# Results for crystals of space group P-3m1: formation energy, Fermi velocity and density of states near the Fermi level

The table lists the formation energy, Fermi velocity and density of states near the Fermi level of 7 crystals of space group P-3m1, calculated with rVV10 in VASP 6.6.1.

```
crystal  formation energy (eV/atom)  mean Fermi velocity (×10⁵ m/s)  DOS within 0.2 eV of the Fermi level (states/eV per atom)
CrSe2                       -0.4134                            3.71                                                      0.598
FePt2                       -0.1300                            4.73                                                      0.828
FeCo2                        0.0439                            2.98                                                      1.040
FePd2                       -0.0341                            4.09                                                      0.835
VSe2                        -0.6296                            2.82                                                      0.538
NbSe2                       -0.7686                            4.32                                                      0.643
TiSe2                       -1.0761                            3.48                                                      0.300
```

FeCo2 has the highest formation energy in the table, at 0.0439 eV/atom, and TiSe2 the lowest, at -1.0761 eV/atom. Where the formation energy is higher, the density of states near the Fermi level is mostly higher too. The tendency does not hold between CrSe2 and NbSe2: the formation energy is -0.4134 eV/atom for CrSe2 and -0.7686 eV/atom for NbSe2, but the density of states near the Fermi level is 0.598 states/eV per atom for CrSe2 and 0.643 states/eV per atom for NbSe2, so CrSe2 has the lower density of states near the Fermi level. The 4 crystals that contain selenium have a mean formation energy of -0.7219 eV/atom, the others a mean of -0.0401 eV/atom.